## Volume per atom and density of elemental crystals

This table lists the volume per atom and density of 12 elemental crystals. All values were calculated with RPBE+D3(BJ) in VASP.

| crystal | volume per atom (Å³) | density (g/cm³) |
|---|---|---|
| Cl (Cmce) | 25.74 | 2.29 |
| Si (P6_3/mmc) | 18.50 | 2.52 |
| C (P6_3/mmc) | 5.54 | 3.60 |
| C (diamond) | 5.53 | 3.61 |
| Ge (diamond) | 21.15 | 5.70 |
| Sn (diamond) | 31.75 | 6.21 |
| Fe (bcc) | 10.25 | 9.05 |
| Re (P6_3/mmc) | 13.44 | 23.01 |
| Pt (bcc) | 13.58 | 23.85 |
| Pt (fcc) | 13.51 | 23.98 |
| Os (hcp) | 13.00 | 24.30 |
| Ir (fcc) | 12.99 | 24.57 |

In this table the density and the volume per atom show no clear relation. Mean atomic mass divided by volume per atom gives the density. In the units used here, u and Å³, a factor of 1.6605 turns this into g/cm³. The volume per atom ranges from 5.53 Å³ for C (diamond) to 31.75 Å³ for Sn.